Films with (110) faces that contain nitrogen and their calculated electron affinity, band gap and ionisation energy

Listed here are 9 films with (110) faces that contain nitrogen with their electron affinity, band gap and ionisation energy, calculated at the PBE level using SIESTA. All structures had first been relaxed using PBEsol.

| crystal | crystal structure | film | electron affinity (eV) | band gap (eV) | ionisation energy (eV) |
|---|---|---|---|---|---|
| AlGa2N3(110) | – | 10 Å, Al at the surface | 3.6 | 1.85 | 5.470 |
| Y2Sc2InN5(110) | I4mm | 7.0 Å | 2.2 | 0.94 | 3.189 |
| ScInN2(110) | P4/mmm | 4.5 Å | 3.5 | 0.15 | 3.642 |
| BN(110) | zinc blende | 8.9 Å | 4.4 | 2.31 | 6.673 |
| GaN(110) | zinc blende | 7.9 Å | 4.0 | 1.62 | 5.603 |
| InN(110) | zinc blende | 14.1 Å | 4.7 | 0.38 | 5.035 |
| Sc4AlN5(110) | I4/mmm | 8.8 Å | 3.0 | 0.38 | 3.355 |
| Sc3AlInN5(110) | I4mm | 6.7 Å | 2.6 | 0.99 | 3.631 |
| YSc2N3(110) | I4/mmm | 4.6 Å | 2.3 | 0.33 | 2.663 |

A larger band gap usually goes together with a higher ionisation energy in this table. Compared with ScInN2(110), Y2Sc2InN5(110) has a larger band gap, 0.94 eV against 0.15 eV. Its ionisation energy, however, is lower: 3.189 eV for Y2Sc2InN5(110) and 3.642 eV for ScInN2(110). At 2.31 eV, the band gap of BN(110) is the largest in the set. The smallest band gap belongs to ScInN2(110), with 0.15 eV. The 5 crystals that contain scandium have a mean band gap of 0.56 eV, and the others one of 1.54 eV.